# Calculated shear modulus, density and bulk modulus of crystals of space group F-43m that contain sulfur

What follows is a table of 6 crystals of space group F-43m that contain sulfur. The shear modulus, density and bulk modulus given for each were calculated in Quantum ESPRESSO with PBEsol.

| crystal | shear modulus (GPa) | density (g/cm³) | bulk modulus (GPa) |
|---|---|---|---|
| ReTeS | 46 | 9.08 | 80.89 |
| ZnSO4 | 8 | 2.26 | 78.37 |
| Y4MgZnS8 | 26 | 3.55 | 69.25 |
| WTeS | 12 | 8.70 | 68.45 |
| BaSO4 | 23 | 4.07 | 50.40 |
| CaSO4 | 5 | 1.49 | 47.75 |

A higher shear modulus mostly goes together with a higher density in this table, although some crystals depart from this. Y4MgZnS8 is an exception: its shear modulus is higher than that of WTeS (26 GPa against 12 GPa), yet its density is lower, 3.55 g/cm³ against 8.70 g/cm³. Taking the 3 crystals that contain oxygen on their own, we find a mean density of 2.61 g/cm³. For the remaining crystals the mean is 7.11 g/cm³.